### Crystals that contain gallium: calculated band gap, formation energy and mean nearest-neighbour distance

The band gap, formation energy and mean nearest-neighbour distance given here for 8 crystals that contain gallium were obtained by calculation, with r2SCAN as the method and VASP as the code.

```
crystal      structure  band gap (eV)  formation energy (eV/atom)  mean nearest-neighbour distance (Å)
NaAlGa3         P6/mmm           0.00                      -0.027                                2.802
GaIn3As4         Pm-3m           0.00                      -0.098                                2.804
GaIn2Sb2As       I-4m2           0.00                      -0.269                                2.672
GaIn4Sb2As3         Cm           0.00                      -0.306                                2.621
AlGa3BiAs3        Amm2           0.00                      -0.328                                2.491
Ga2PN           Pmc2_1           0.55                      -0.414                                2.074
Ga7As6P            R3m           1.07                      -0.462                                2.431
Al5GaIn2As8       Imm2           1.14                      -0.532                                2.475
```

In general, a larger mean nearest-neighbour distance goes along with a higher formation energy in these crystals, with some exceptions. The tendency does not hold for Al5GaIn2As8 and Ga2PN. Here the crystal with the larger mean nearest-neighbour distance is Al5GaIn2As8 (2.475 Å against 2.074 Å), but the formation energy of Al5GaIn2As8 (-0.532 eV/atom) is lower than that of Ga2PN (-0.414 eV/atom). The highest formation energy in this set belongs to NaAlGa3 (-0.027 eV/atom), and the lowest formation energy belongs to Al5GaIn2As8 (-0.532 eV/atom). The comparison of AlGa3BiAs3 with Al5GaIn2As8 shows that nearly equal mean nearest-neighbour distance (2.491 Å against 2.475 Å) can come with a clearly different formation energy (-0.328 eV/atom against -0.532 eV/atom).

Some of these crystals exist only on paper, and calculations like these cannot show whether all of them can be made.